## Calculated ionisation energy and band gap for films that contain sulfur

For 9 films that contain sulfur, the ionisation energy and band gap were calculated with rev-vdW-DF2 using CP2K. The results are collected in the following table. Structural relaxation had been performed separately, with PBE, before the values reported here were computed.

| crystal | crystal structure | film | ionisation energy (eV) | band gap (eV) |
|---|---|---|---|---|
| ZnHgS2(11-20) | P3m1 | 6.0 Å | 6.147 | 1.692 |
| AgGaS2(110) | I-42d | 8.2 Å | 6.146 | 1.525 |
| Na3AsS4(001) | P-42_1c | 14.4 Å | 6.064 | 1.620 |
| Ge3TeSeS(010) | Cm | 10.0 Å | 5.168 | 0.737 |
| Zn3Cd2S5(11-20) | R3m | 6.0 Å | 6.263 | 2.058 |
| ScInS3(10-10) | P6_3/mmc | 10.8 Å | 5.948 | 0.865 |
| TlBiSeS(100) | C2/m | 7.5 Å | 4.514 | 0.898 |
| Cd3TeS2(11-20) | P-3m1 | 4.0 Å | 5.774 | 1.982 |
| TaAgS3(110) | Cmcm | 9.9 Å | 5.693 | 0.237 |

Among the entries, Zn3Cd2S5(11-20) has the largest band gap, at 2.058 eV, and TaAgS3(110) has the smallest band gap, at 0.237 eV. Crystals with a higher ionisation energy tend to have a larger band gap as well, although the relation is not strict. A counterexample is provided by AgGaS2(110) and Cd3TeS2(11-20). The former has the higher ionisation energy, 6.146 eV as opposed to 5.774 eV, but the smaller band gap, 1.525 eV as opposed to 1.982 eV.